This table holds 13 crystals that contain platinum. For each one it gives the volume per atom and Fermi velocity, as calculated with optB86b-vdW in VASP.

| crystal | structure | volume per atom (Å³) | mean Fermi velocity (×10⁵ m/s) |
|---|---|---|---|
| AuPtSn2 | P-3m1 | 21.614 | 7.391 |
| PdPtSn2 | P-3m1 | 20.299 | 8.673 |
| MnPtSb | half-Heusler | 19.752 | 7.414 |
| NiPtSn2 | P-3m1 | 18.762 | 8.180 |
| LiIn2Pt | Heusler | 17.779 | 11.030 |
| LiCd2Pt | Heusler | 17.204 | 10.257 |
| TaPt2 | I4/mmm | 16.232 | 5.121 |
| ZnPtSeO | R3m | 15.299 | 5.348 |
| NiPt2Sn | P4/mmm | 15.296 | 2.283 |
| Fe2PdPt | P4/mmm | 13.555 | 4.134 |
| CoPt | WC type | 13.360 | 3.601 |
| FeNiPt | P3m1 | 12.885 | 3.898 |
| Ni3Pt | Cu3Au type | 11.937 | 2.313 |

The table shows a trend. When the volume per atom is larger, the Fermi velocity is mostly higher too. Compare AuPtSn2 and LiIn2Pt: volume per atom 21.614 Å³ and 17.779 Å³, Fermi velocity 7.391 ×10⁵ m/s and 11.030 ×10⁵ m/s. Here the crystal with the larger volume per atom has the lower Fermi velocity, against the trend.